# Computed effective electron mass and minimum direct gap for crystals of space group C2/m

The table below collects the effective electron mass and minimum direct gap for 13 crystals of space group C2/m, computed with r2SCAN+D3(BJ)-ATM in the unnamed plane-wave code. Here the calculations say nothing about whether each crystal can be made. Some of them exist only on paper.

```
crystal	electron mass (mₑ)	minimum direct gap (eV)
AlCl3	1.011	5.94
MgSiO3	0.440	5.84
BaSnP2O8	0.629	4.97
MgCdCl4	0.472	4.85
Ca2Ge3O8	0.390	4.29
Li2GaInO4	0.380	3.83
Mg4Zn3O7	0.313	3.73
Sn2O3	0.363	2.27
CdSn2O3	0.459	2.01
ScIn2Cu3O6	0.622	1.42
GaInAg2O4	0.321	1.30
GaInCu2O4	0.477	1.06
H4C9SN2	1.778	0.85
```

Nothing in the table has an effective electron mass above that of H4C9SN2, 1.778 mₑ, or below that of Mg4Zn3O7, 0.313 mₑ. As for effective electron mass and minimum direct gap, I can't see a clear link between them in these numbers. Averaging the effective electron mass over the 10 crystals that contain oxygen gives 0.439 mₑ. Over the others it gives 1.087 mₑ. Look at BaSnP2O8 and ScIn2Cu3O6. Their effective electron mass is nearly the same (0.629 mₑ, 0.622 mₑ), but the minimum direct gap is not: 4.97 eV for BaSnP2O8, 1.42 eV for ScIn2Cu3O6.